## Calculated volume per atom, density and formation energy of crystals that contain bromine

The table lists the volume per atom, density and formation energy of 12 crystals that contain bromine, as calculated with LDA in Quantum ESPRESSO 7.5. The mean atomic mass given in the table is derived from the formula, not from the calculations.

```json
[
  {"crystal": "Mg4AsBrCl4", "structure": "Amm2", "volume per atom (Å³)": 24.149, "density (g/cm³)": 2.708, "mean atomic mass (u)": 39, "formation energy (eV/atom)": -1.548},
  {"crystal": "Cd2IBr3", "structure": "P-6m2", "volume per atom (Å³)": 34.052, "density (g/cm³)": 4.807, "mean atomic mass (u)": 99, "formation energy (eV/atom)": -0.819},
  {"crystal": "CrAg3BrO4", "structure": "P4/nmm", "volume per atom (Å³)": 15.164, "density (g/cm³)": 6.321, "mean atomic mass (u)": 58, "formation energy (eV/atom)": -1.055},
  {"crystal": "Mg2GePBr3", "structure": "P4/mmm", "volume per atom (Å³)": 22.227, "density (g/cm³)": 4.183, "mean atomic mass (u)": 56, "formation energy (eV/atom)": -1.002},
  {"crystal": "SiPb4IBr3", "structure": "P-43m", "volume per atom (Å³)": 37.877, "density (g/cm³)": 5.960, "mean atomic mass (u)": 136, "formation energy (eV/atom)": -0.173},
  {"crystal": "Ba4GeBr4", "structure": "P-43m", "volume per atom (Å³)": 43.729, "density (g/cm³)": 3.973, "mean atomic mass (u)": 105, "formation energy (eV/atom)": -1.663},
  {"crystal": "Sr4SiIBr3", "structure": "P-43m", "volume per atom (Å³)": 39.895, "density (g/cm³)": 3.446, "mean atomic mass (u)": 83, "formation energy (eV/atom)": -1.453},
  {"crystal": "Zn4SiIBr3", "structure": "P-43m", "volume per atom (Å³)": 27.040, "density (g/cm³)": 4.478, "mean atomic mass (u)": 73, "formation energy (eV/atom)": -0.137},
  {"crystal": "SrCaAsBr", "structure": "P4/mmm", "volume per atom (Å³)": 27.119, "density (g/cm³)": 4.325, "mean atomic mass (u)": 71, "formation energy (eV/atom)": -1.667},
  {"crystal": "RbKIBr", "structure": "R3m", "volume per atom (Å³)": 38.017, "density (g/cm³)": 3.619, "mean atomic mass (u)": 83, "formation energy (eV/atom)": -1.877},
  {"crystal": "NaBr2F", "structure": "P4/mmm", "volume per atom (Å³)": 21.825, "density (g/cm³)": 3.838, "mean atomic mass (u)": 50, "formation energy (eV/atom)": -1.464},
  {"crystal": "NbBrN", "structure": "P-3m1", "volume per atom (Å³)": 16.788, "density (g/cm³)": 6.159, "mean atomic mass (u)": 62, "formation energy (eV/atom)": -0.790}
]
```

The largest volume per atom in the table is found for Ba4GeBr4 (43.729 Å³), the smallest for CrAg3BrO4 (15.164 Å³). The mean atomic mass is mostly higher where the volume per atom is larger. This tendency is not followed by Mg4AsBrCl4 and CrAg3BrO4. Although Mg4AsBrCl4 has the larger volume per atom (24.149 Å³ against 15.164 Å³), its mean atomic mass is lower (39 u against 58 u). A further exception is given by Mg2GePBr3 and NbBrN. The volume per atom of Mg2GePBr3 (22.227 Å³) is larger than that of NbBrN (16.788 Å³), yet the mean atomic mass of Mg2GePBr3 (56 u) is lower than that of NbBrN (62 u). A close match in the volume per atom is found between SiPb4IBr3 and RbKIBr (37.877 Å³ and 38.017 Å³). Their mean atomic masses, 136 u and 83 u, are clearly apart.